# Table of product of resistivity and mean free path and density of states near the Fermi level for crystals that contain gold

This table covers 8 crystals that contain gold. Its columns hold the product of resistivity and mean free path and density of states near the Fermi level, which we obtain from PBEsol calculations in VASP 6.6.1.

| crystal | structure | resistivity × mean free path (×10⁻¹⁶ Ω m²) | DOS within 0.2 eV of the Fermi level (states/eV per atom) |
|---|---|---|---|
| Ni2Au | Immm | 6.118 | 1.63 |
| FeNi2Au | R-3m | 6.926 | 0.91 |
| InAuPd | half-Heusler | 8.740 | 0.44 |
| InAg2Au | P4/mmm | 9.201 | 0.29 |
| InAuPdSn | P3m1 | 9.449 | 0.49 |
| In4NiAu | P4/mmm | 10.714 | 0.37 |
| Ag2AuBi | P-6m2 | 11.080 | 0.32 |
| LuAuSn | P6_3mc | 64.856 | 0.14 |

The density of states near the Fermi level ranges from 0.14 states/eV per atom for LuAuSn to 1.63 states/eV per atom for Ni2Au. The product of resistivity and mean free path and the density of states near the Fermi level mostly move in opposite directions in this table. The tendency fails for In4NiAu against InAg2Au: the product of resistivity and mean free path of In4NiAu is larger (10.714 ×10⁻¹⁶ Ω m² versus 9.201 ×10⁻¹⁶ Ω m²), and still its density of states near the Fermi level is higher (0.37 states/eV per atom versus 0.29 states/eV per atom). On average, the density of states near the Fermi level is 0.97 states/eV per atom for the 3 crystals that contain nickel and 0.34 states/eV per atom for the others.